This table gives the mean nearest-neighbour distances for 11 crystals that contain boron. The values come from calculations with rev-vdW-DF2, done in VASP. The mean atomic mass follows directly from the formula. No calculation is needed for it.

| crystal | structure | mean nearest-neighbour distance (Å) | mean atomic mass (u) |
|---|---|---|---|
| AlB2As3N6 | Amm2 | 1.6582 | 30 |
| InBN2 | Pmm2 | 1.6324 | 38 |
| Al3B3AsN5 | P3m1 | 1.7322 | 22 |
| InB5N6 | P-62m | 1.5205 | 21 |
| InB2N3 | P-6m2 | 1.7705 | 30 |
| B2PN | Cmm2 | 1.5629 | 17 |
| AlB2As3 | Fmm2 | 2.0213 | 46 |
| Ga3B3PN5 | P-6m2 | 1.7528 | 29 |
| AlBP2 | P-62m | 1.9838 | 25 |
| In3B3AsN5 | P3m1 | 1.8288 | 43 |
| ScBN2 | Pmm2 | 1.5923 | 21 |

The table shows a link between the two properties. A larger mean nearest-neighbour distance mostly comes with a higher mean atomic mass. AlBP2 and InBN2 go against this tendency. The mean nearest-neighbour distance of AlBP2 is larger, 1.9838 Å against 1.6324 Å. Yet its mean atomic mass is lower, 25 u against 38 u. At the top of the range in mean nearest-neighbour distance stands AlB2As3, with 2.0213 Å. At the bottom stands InB5N6, with 1.5205 Å.